# Crystals that contain boron: minimum direct gaps

Calculated values (LDA (VWN), FLEUR MaX-R8.1) of the minimum direct gaps are tabulated for 7 crystals that contain boron. The crystal structures had been relaxed beforehand with rVV10. Unlike the other columns, the mean atomic mass is fixed by the formula.

<table>
<tr><th>crystal</th><th>minimum direct gap (eV)</th><th>mean atomic mass (u)</th></tr>
<tr><td>GaBP2 (P-6m2)</td><td>0.3</td><td>36</td></tr>
<tr><td>AlBN2 (P-6m2)</td><td>2.3</td><td>16</td></tr>
<tr><td>BN (rock salt)</td><td>5.6</td><td>12</td></tr>
<tr><td>BN (P-6m2)</td><td>4.3</td><td>12</td></tr>
<tr><td>BN (wurtzite)</td><td>8.1</td><td>12</td></tr>
<tr><td>BN (Fmm2)</td><td>4.4</td><td>12</td></tr>
<tr><td>BN (P6_3/mmc)</td><td>3.5</td><td>12</td></tr>
</table>

The largest minimum direct gap in the table is found for BN (wurtzite) (8.1 eV), the smallest for GaBP2 (0.3 eV). The mean atomic mass and the minimum direct gap tend to move in opposite directions.